**Results for crystals of space group P1: lattice parameter b and longitudinal speed of sound**

The values below were calculated, not measured. They cover lattice parameter b and longitudinal speed of sound for 12 crystals of space group P1 and were obtained with SevenNet-0+D3(BJ) in SevenNet.

```
crystal       b (Å)  longitudinal speed of sound (km/s)
Ti2Si3SnO12   5.766                               3.721
YScSiGeO7     5.511                               6.866
Hf3TiSe8      6.343                               3.505
Mg3ZnCd2Se6   8.418                               3.996
Ta5NbO15      7.195                               5.103
Zn4Si3GeN8    5.297                               7.962
Li4Si3GeO10   5.847                               6.880
Mg4Si3GeN8    5.334                               9.150
Cd4Si3GeN8    5.451                               6.709
SiGe3N4O2     5.415                               6.136
TaNb5O15      7.242                               5.529
Mg4Hf2SiSnN8  5.838                               6.205
```

The longitudinal speed of sound ranged from 3.505 km/s for Hf3TiSe8 to 9.150 km/s for Mg4Si3GeN8. On the whole, a higher longitudinal speed of sound went with a smaller lattice parameter b in this table. Li4Si3GeO10 and SiGe3N4O2 did not fit the tendency. Li4Si3GeO10 had the higher longitudinal speed of sound, 6.880 km/s against 6.136 km/s, and still the larger lattice parameter b, 5.847 Å against 5.415 Å. Crystals that contain germanium, 6 in all, averaged 7.284 km/s in longitudinal speed of sound, against 4.676 km/s for the remaining ones.